Calculations with LDA in FLEUR MaX-R8.1 gave the densities of states near the Fermi level of 18 crystals that contain lead, which are listed in the table. Before these calculations, all structures were relaxed with rev-vdW-DF2. The mean atomic mass was worked out from the formula and was not part of the computed results.

| crystal | DOS within 0.2 eV of the Fermi level (states/eV per atom) | mean atomic mass (u) |
|---|---|---|
| RePbSe2S2 (P3m1) | 0.80 | 102.58 |
| SiPb2C (P-6m2) | 0.69 | 113.62 |
| WPbSeS3 (P3m1) | 0.68 | 94.37 |
| WPbSe2S2 (P3m1) | 0.61 | 102.18 |
| InPbS (R-3m) | 0.58 | 118.03 |
| GeSnPbTe4 (R3m) | 0.57 | 129.85 |
| TiPbTe3 (R3m) | 0.56 | 127.57 |
| AlPbTe (R-3m) | 0.55 | 120.59 |
| SnPbTe3 (R3m) | 0.55 | 141.74 |
| GaPbTe (R-3m) | 0.54 | 134.84 |
| Ge2SnPbTe5 (P3m1) | 0.51 | 123.24 |
| SnPbTeSe2 (R3m) | 0.35 | 122.29 |
| ZrGe2PbTe5 (P3m1) | 0.24 | 120.19 |
| InPbTe (R-3m) | 0.23 | 149.87 |
| SnPbNF (Pmm2) | 0.21 | 89.73 |
| PbSnS3 (R3m) | 0.16 | 84.42 |
| Ga2Pb2S5 (P-3m1) | 0.09 | 79.35 |
| ZnPbO2 (R-3m) | 0.04 | 76.14 |

The density of states near the Fermi level was highest for RePbSe2S2 and lowest for ZnPbO2, with values of 0.80 states/eV per atom and 0.04 states/eV per atom. In this set, the density of states near the Fermi level did not follow the mean atomic mass in any clear way.